In this exercise we work with 9 films that contain germanium, whose work function, density of states near the Fermi level and surface energy were computed at the PBE level in Quantum ESPRESSO.

| crystal | crystal structure | film | work function (eV) | DOS within 0.2 eV of the Fermi level (states/eV per atom) | surface energy (J/m²) |
|---|---|---|---|---|---|
| TiSiGe(110) | F222 | 4.3 Å | 3.81 | 0.535 | 1.65 |
| Li2CuGe(110) | F-43m | 6.4 Å | 3.88 | 0.413 | 0.90 |
| NiRuGe2(100) | P2_1 | 14.3 Å | 4.41 | 0.463 | 1.42 |
| ZnAuGe2(100) | Pmn2_1 | 8.0 Å | 4.55 | 0.338 | 0.35 |
| HfTiSi2Ge2(110) | F222 | 6.5 Å | 4.56 | 0.468 | 1.48 |
| CoPtGe2(100) | Pmn2_1 | 7.2 Å | 4.62 | 0.750 | 1.44 |
| Ir2SiGe(100) | P2_1 | 4.8 Å | 4.68 | 0.358 | 0.96 |
| NiPtSiGe(010) | P2_1/m | 7.2 Å | 4.70 | 0.558 | 1.38 |
| Pt2Ge(10-10) | P-62m | 17.7 Å | 5.02 | 0.281 | 1.26 |

At the top of the range stands CoPtGe2(100), with a density of states near the Fermi level of 0.750 states/eV per atom. At the bottom stands Pt2Ge(10-10), with 0.281 states/eV per atom. If the rows are compared pairwise, the one with the higher density of states near the Fermi level usually also has the higher surface energy. Compare Li2CuGe(110) with Pt2Ge(10-10). With 0.413 states/eV per atom against 0.281 states/eV per atom, Li2CuGe(110) has the higher density of states near the Fermi level, and still its surface energy is lower: 0.90 J/m² against 1.26 J/m².